### Table of formation energy and volume per atom for crystals of three elements

VASP calculations with PBEsol gave the formation energy and volume per atom of the 11 crystals of three elements tabulated below. The mean atomic mass is not calculated but follows from the formula.

```json
[
  {"crystal": "K2SiF6 (Fm-3m)", "formation energy (eV/atom)": -3.1903, "volume per atom (Å³)": 14.6, "mean atomic mass (u)": 24.47},
  {"crystal": "Cd5Se2S3 (R-3m)", "formation energy (eV/atom)": -0.5018, "volume per atom (Å³)": 20.8, "mean atomic mass (u)": 81.62},
  {"crystal": "MgZn2Pd (Heusler)", "formation energy (eV/atom)": -0.3656, "volume per atom (Å³)": 14.7, "mean atomic mass (u)": 65.37},
  {"crystal": "SrAl2In2 (Imm2)", "formation energy (eV/atom)": -0.2394, "volume per atom (Å³)": 24.9, "mean atomic mass (u)": 74.24},
  {"crystal": "HgPbTe2 (R-3m)", "formation energy (eV/atom)": -0.1805, "volume per atom (Å³)": 30.1, "mean atomic mass (u)": 165.75},
  {"crystal": "Al4CO4 (Cmc2_1)", "formation energy (eV/atom)": -2.3316, "volume per atom (Å³)": 12.5, "mean atomic mass (u)": 20.44},
  {"crystal": "Cu2NCl (P-6m2)", "formation energy (eV/atom)": 0.4746, "volume per atom (Å³)": 15.4, "mean atomic mass (u)": 44.14},
  {"crystal": "MgAgSn (half-Heusler)", "formation energy (eV/atom)": -0.2016, "volume per atom (Å³)": 22.3, "mean atomic mass (u)": 83.63},
  {"crystal": "HfV4N5 (Immm)", "formation energy (eV/atom)": -1.3139, "volume per atom (Å³)": 9.2, "mean atomic mass (u)": 45.23},
  {"crystal": "NiPd5Si3 (Amm2)", "formation energy (eV/atom)": -0.6887, "volume per atom (Å³)": 13.5, "mean atomic mass (u)": 75.01},
  {"crystal": "Ca2HN (R-3m)", "formation energy (eV/atom)": -0.8912, "volume per atom (Å³)": 15.6, "mean atomic mass (u)": 23.79}
]
```

Where the formation energy is higher, the volume per atom is mostly larger as well. The tendency fails for Cu2NCl compared with SrAl2In2: formation energy 0.4746 eV/atom against −0.2394 eV/atom, yet volume per atom 15.4 Å³ against 24.9 Å³, so its volume per atom is smaller despite its higher formation energy. The volume per atom is largest for HgPbTe2 and smallest for HfV4N5, at 30.1 Å³ and 9.2 Å³.